Using WC in GPAW, we calculated the band gaps of 11 crystals that contain phosphorus, and the results are listed below. Structure relaxation was done separately, with PBEsol, ahead of the calculations reported here. Unlike the other columns, the mean atomic mass comes straight from the formula rather than from the calculations.

| crystal | band gap (eV) | mean atomic mass (u) |
|---|---|---|
| GaPO4 (I-4) | 4.92 | 27 |
| WP (WC type) | 0.00 | 107 |
| Al2AsP (P3m1) | 1.14 | 40 |
| Ba2PI (R-3m) | 1.10 | 108 |
| AlInP2 (P3m1) | 1.25 | 51 |
| Au2SiP2 (Cmcm) | 0.00 | 97 |
| In3AuP2Te2 (P-4m2) | 0.00 | 107 |
| Al4GaP5 (Cm) | 1.46 | 33 |
| TaVP2 (P4/mmm) | 0.00 | 73 |
| Ga2AsP (P3m1) | 0.91 | 61 |
| In2AsP (P3m1) | 0.00 | 84 |

In most cases, the crystals with a larger band gap show a lower mean atomic mass. Counterexample: Ba2PI, band gap 1.10 eV, mean atomic mass 108 u, against TaVP2, band gap 0.00 eV, mean atomic mass 73 u. The band gap is larger for Ba2PI, the mean atomic mass higher. On average, the band gap is 2.43 eV for the 3 crystals that contain gallium, and 0.44 eV for the others. Consider the series Al2AsP 1.14 eV, Ga2AsP 0.91 eV, In2AsP 0.00 eV, where one element moves down its group. Each step lowers the band gap.